# Computed maximum shift of a host atom, outward shift of the neighbours and maximum gap near the Fermi level for point defects in crystals that contain phosphorus

The table lists maximum shift of a host atom, outward shift of the neighbours and maximum gap near the Fermi level for 17 point defects in crystals that contain phosphorus. We compute all values with r2SCAN in VASP.

```
crystal	crystal structure	defect	max. shift of a host atom (Å)	mean outward shift of neighbours (Å)	max. gap near the Fermi level (eV)
Ga4As3P	Amm2	P-on-Ga antisite (next to 2 As and 2 P), cell of 32 atoms	0.088	0.06	0.204
Al3AsP2	P3m1	Al-on-P antisite (site 1 of 2), cell of 24 atoms	0.196	0.16	0.274
B2PN	P3m1	B vacancy (3-fold site), cell of 35 atoms	0.381	0.38	0.297
Al4SbAs2P	I-4	As vacancy (site 1 of 2), cell of 31 atoms	0.769	-0.12	0.377
Al4As3P	Pmm2	As-on-Al antisite (next to 2 As and 2 P), cell of 32 atoms	0.194	0.14	0.510
AlGaAsP	Pmm2	Al-on-P antisite, cell of 32 atoms	0.212	0.12	0.616
NaPSe2	C2/m	Se vacancy (5-fold site), cell of 31 atoms	1.043	-0.97	0.648
B6P	R-3m	B vacancy (next to 5 B and 1 P), cell of 27 atoms	0.138	0.03	0.659
Ga2In2AsP3	R3m	In-on-Ga antisite (next to 1 As and 3 P), cell of 32 atoms	0.161	0.12	0.659
AlIn2As2P	Imm2	P vacancy, cell of 29 atoms	0.491	-0.03	0.709
Al5AsP4	Imm2	P vacancy (site 1 of 2), cell of 29 atoms	0.400	-0.17	0.793
In5AsP4	Cm	In vacancy (site 4 of 5), cell of 29 atoms	0.206	-0.16	0.867
MoPO5	P4/n	Mo vacancy, cell of 27 atoms	0.201	-0.08	1.256
AlGa4In3P8	Pm	Ga-on-In antisite (site 1 of 3), cell of 32 atoms	0.138	-0.13	1.437
Al5GaAs3P3	P3m1	P-on-As antisite (site 2 of 3), cell of 48 atoms	0.075	-0.06	1.599
YPO4	I4_1/amd	P vacancy, cell of 35 atoms	0.340	-0.16	3.094
LaP3O9	C222_1	O vacancy (site 4 of 5), cell of 25 atoms	0.276	-0.18	4.615
```

The maximum gap near the Fermi level spans from 0.204 eV for the P-on-Ga antisite in Ga4As3P to 4.615 eV for the O vacancy in LaP3O9. The maximum gap near the Fermi level and the outward shift of the neighbours tend to move in opposite directions: a larger maximum gap near the Fermi level usually comes with a smaller outward shift of the neighbours.

Not every pair follows the pattern. For the P-on-As antisite in Al5GaAs3P3 and the Se vacancy in NaPSe2, the maximum gaps near the Fermi level are 1.599 eV and 0.648 eV, so the P-on-As antisite in Al5GaAs3P3 has the larger maximum gap near the Fermi level, yet the outward shifts of the neighbours are −0.06 Å and −0.97 Å, and the outward shift of the neighbours of the P-on-As antisite in Al5GaAs3P3 is the larger one. Mean maximum gap near the Fermi level: 2.988 eV for the 3 crystals that contain oxygen, 0.689 eV for all others.